Calculated bulk modulus and elastic constant C44 of crystals that contain gallium

We ran SevenNet-0 calculations in SevenNet for 15 crystals that contain gallium and report their bulk modulus and elastic constant C44 in the following table.

\begin{tabular}{lrr}
\hline
crystal & bulk modulus (GPa) & C44 (GPa) \\
\hline
GaRu3 (Cu3Au type) & 254.5 & 18.9 \\
GaAgO2 (R-3m) & 127.7 & 14.2 \\
Al2GaAs3 (P3m1) & 64.9 & 28.3 \\
GaFe3 (Cu3Au type) & 182.2 & 91.5 \\
ScGa2InO6 (P3m1) & 164.6 & 62.9 \\
ScGaInAs3 (P3m1) & 49.9 & 15.4 \\
Al2GaNi2 (P3m1) & 131.6 & 34.1 \\
AlGaB2N4 (P3m1) & 257.7 & 101.2 \\
GaInO3 (R3c) & 152.6 & 49.1 \\
AlGaO3 (R3m) & 187.4 & 99.6 \\
Eu3GaO (Pm-3m) & 59.5 & 22.9 \\
Lu2GaInO6 (P-6m2) & 157.6 & 75.5 \\
GaIn2BiSe6 (R3) & 48.1 & 7.0 \\
Ba3VGa3Si2O14 (P321) & 92.9 & 49.2 \\
GaIn4As2P3 (I-4m2) & 55.0 & 28.7 \\
\hline
\end{tabular}

In most cases, the crystal with the higher elastic constant C44 also has the higher bulk modulus. An example that does not fit is Ba3VGa3Si2O14, whose elastic constant C44 (49.2 GPa) is higher than that of GaRu3 (18.9 GPa), although its bulk modulus (92.9 GPa) is lower than that of GaRu3 (254.5 GPa). Calculations of this kind do not show whether all of these crystals can be made, and some of them exist only on paper.